Calculated electron affinity, band gap and ionisation energy of films that contain phosphorus

For 10 films that contain phosphorus, the electron affinity, band gap and ionisation energy were calculated with HSE06, using VASP, and are given below. All crystals were taken in structures that had already been relaxed with PBE.

\begin{tabular}{lrrrrr}
\hline
crystal & crystal structure & film & electron affinity (eV) & band gap (eV) & ionisation energy (eV) \\
\hline
Al5As2P3(11-20) & R3m & 4.0 Å & 3.5 & 2.888 & 6.4 \\
Al4GaP5(100) & I-4m2 & 5.8 Å & 4.9 & 1.086 & 6.0 \\
Al5As4P(11-20) & R3m & 8.0 Å & 4.0 & 1.884 & 5.9 \\
AlInP2(11-20) & R3m & 16.2 Å & 3.9 & 1.910 & 5.8 \\
Ga3As2P(010) & Imm2 & 6.0 Å & 4.5 & 1.138 & 5.6 \\
AlGaPN(11-20) & P3m1 & 10.6 Å & 4.3 & 1.218 & 5.5 \\
In2AsP(100) & Pmn2\_1 & 8.6 Å & 3.8 & 1.645 & 5.5 \\
InBPN(11-20) & R3m & 5.1 Å & 4.7 & 0.642 & 5.4 \\
In2BiP(110) & – & 10 Å, P at the surface & 4.7 & 0.286 & 5.0 \\
K4ZnP2(11-20) & R-3m & 14.2 Å & 2.0 & 1.004 & 3.0 \\
\hline
\end{tabular}

The highest ionisation energy in the table, 6.4 eV, was found for Al5As2P3(11-20). The lowest, 3.0 eV, was found for K4ZnP2(11-20). In most cases, a higher ionisation energy went with a larger band gap. The tendency did not hold for Al4GaP5(100) and In2AsP(100). Al4GaP5(100) had an ionisation energy of 6.0 eV and a band gap of 1.086 eV, while In2AsP(100) had 5.5 eV and 1.645 eV, so the higher ionisation energy came with the smaller band gap. The 5 crystals that contain aluminium had a mean ionisation energy of 5.9 eV, the others one of 4.9 eV.